**Table of Fermi velocity and maximum atomic spin moment for crystals of two elements**

The following table gives Fermi velocity and maximum atomic spin moment for 10 crystals of two elements. Each value is a calculated one. The method is r2SCAN, and the program is GPAW.

```
crystal   structure  mean Fermi velocity (×10⁵ m/s)  max. spin moment of an atom (μB)
MnZn      CsCl type                           6.428                               3.8
FePd3    Cu3Au type                           4.026                               3.5
FePt      CsCl type                           3.573                               3.3
Fe2Ni     CdI2 type                           3.249                               2.9
CrRh3    Cu3Au type                           5.026                               2.7
CoPt3    Cu3Au type                           4.141                               2.2
CoPd      CsCl type                           3.957                               2.1
Al2Co     CdI2 type                           5.284                               1.1
TiAu      CsCl type                           3.633                               0.7
TiHg         P4/nmm                           3.886                               0.4
```

The maximum atomic spin moment ranges from 0.4 μB for TiHg to 3.8 μB for MnZn. Knowing the maximum atomic spin moment of a crystal here says little about its Fermi velocity. The 3 crystals that contain iron have a mean maximum atomic spin moment of 3.2 μB. The others have a mean of 1.9 μB.